Surface energy, mean nearest-neighbour distance and work function of films with (11-20) faces

The table below lists the surface energy, mean nearest-neighbour distance and work function of 7 films with (11-20) faces, calculated with PBEsol in VASP.

```
crystal        crystal structure   film  surface energy (J/m²)  mean nearest-neighbour distance (Å)  work function (eV)
RuRe(11-20)                 R-3m  8.1 Å                   3.29                               2.5440                4.51
TiWN2(11-20)               P-6m2  4.3 Å                   3.21                               2.0325                4.10
TiNbCN(11-20)                R3m  6.1 Å                   3.17                               2.0398                3.83
Ti(11-20)                    hcp  8.7 Å                   2.07                               2.7290                3.27
NbSiC2(11-20)                R3m  9.6 Å                   1.92                               1.9071                4.00
LiPd(11-20)              WC type  8.2 Å                   1.36                               2.5805                3.66
PtTe(11-20)                 R-3m  7.9 Å                   0.96                               2.5863                4.84
```

When mean nearest-neighbour distance is compared with work function, no clear pattern is found for these crystals. The work function of LiPd(11-20) (3.66 eV) and that of PtTe(11-20) (4.84 eV) differ clearly, even though their mean nearest-neighbour distance is almost the same (2.5805 Å and 2.5863 Å). Of the crystals listed, 3 contain titanium. Their mean work function is 3.73 eV, against 4.25 eV for the remainder.